Computed effective hole mass and minimum direct gap of crystals that contain lead

Below you will find effective hole mass and minimum direct gap of 8 crystals that contain lead. The numbers come from TASK calculations run in GPAW 26.7.0. We did not relax the structures in this step. That had already been done with rev-vdW-DF2. The average atomic mass needs no calculation of this kind, since the formula fixes it.

```
crystal            hole mass (mₑ)  mean atomic mass (u)  minimum direct gap (eV)
ZnPbNCl (P3m1)              1.414                  80.5                      3.0
MgPbSe2 (P3m1)              1.042                  97.4                      2.4
CdPbSe2 (P3m1)              0.856                 119.4                      2.2
ZnPbSe2 (P3m1)              0.543                 107.6                      2.1
HgPbSe2 (P3m1)              0.675                 141.4                      1.5
Pb2SeS (P4/nmm)             0.171                 131.4                      1.3
SnPbTeSe (Pmn2_1)           0.230                 133.1                      1.2
Pb4TeSeS2 (Pmm2)            0.195                 137.4                      1.0
```

In most cases a larger minimum direct gap goes along with a larger effective hole mass. Compare ZnPbSe2 with HgPbSe2: ZnPbSe2 has the larger minimum direct gap, 2.1 eV against 1.5 eV, and still its effective hole mass is smaller, 0.543 mₑ against 0.675 mₑ.

The effective hole mass changes direction along ZnPbSe2 0.543 mₑ, CdPbSe2 0.856 mₑ, HgPbSe2 0.675 mₑ, even though only one element moves down its group. For effective hole mass, the range runs from 0.171 mₑ for Pb2SeS up to 1.414 mₑ for ZnPbNCl.